Sheets that contain selenium: ionisation energy and electron affinity

Here we collect 9 sheets that contain selenium. For each, the ionisation energy and electron affinity were calculated with LDA, using PySCF 2.15.1. The crystal structures were not relaxed with the same method. That step had already been done with PBE+D3(BJ).

```
crystal	form	ionisation energy (eV)	electron affinity (eV)
WSe2	3 layers	4.873	3.817
MoSe2	3 layers	5.125	4.226
Sb4Te3Se3	2 layers	4.730	4.412
PtSe2	turned 180°, Se over Se	5.536	4.691
Bi2Te2Se	turned 180°, Te over Te	5.375	4.706
BiSbTeSe2	parallel, Se over Sb	5.505	4.904
InSe	3 layers	5.700	5.114
ZrSe2	single layer	5.734	5.457
SnSe2	3 layers	6.029	5.517
```

There is a general tendency for the electron affinity to be larger in crystals whose ionisation energy is higher. Not every pair follows this. Although WSe2 has a higher ionisation energy than Sb4Te3Se3 (4.873 eV against 4.730 eV), its electron affinity is smaller (3.817 eV against 4.412 eV). The largest electron affinity in the table belongs to SnSe2 (5.517 eV). The smallest electron affinity belongs to WSe2 (3.817 eV).